# Band gap, electron affinity and ionisation energy of films with (010) faces

The data set contains 7 films with (010) faces. For each, the band gap, electron affinity and ionisation energy were calculated with LAK, using VASP 6.6.1. Prior to these calculations, all structures had been relaxed using PBE.

\begin{tabular}{lrrrrr}
\hline
crystal & crystal structure & film & band gap (eV) & electron affinity (eV) & ionisation energy (eV) \\
\hline
ZrHfO4(010) & P2\_1/m & 3.6 Å & 4.2 & 2.3 & 6.589 \\
MgSiN2(010) & Pna2\_1 & 6.5 Å & 3.1 & 2.5 & 5.655 \\
K2TaAgS4(010) & Fddd & 13.5 Å & 2.3 & 3.0 & 5.293 \\
Ge3TeSeS(010) & Cm & 4.0 Å & 1.3 & 3.9 & 5.152 \\
Al2InSbP2(010) & – & 12 Å, Sb at the surface & 0.7 & 3.9 & 4.619 \\
Ge2Sn2Te3Se(010) & Cm & 10.8 Å & 0.8 & 3.9 & 4.699 \\
Ta2O5(010) & Cmmm & 13.1 Å & 1.5 & 4.4 & 5.926 \\
\hline
\end{tabular}

Of the crystals listed, ZrHfO4(010) has the largest band gap (4.2 eV) and Al2InSbP2(010) the smallest (0.7 eV). Crystals with a larger band gap tend to have a higher ionisation energy as well, although the relation is not strict. One case that departs from this is MgSiN2(010), whose band gap of 3.1 eV exceeds the 1.5 eV of Ta2O5(010), while its ionisation energy of 5.655 eV is lower than the 5.926 eV of Ta2O5(010).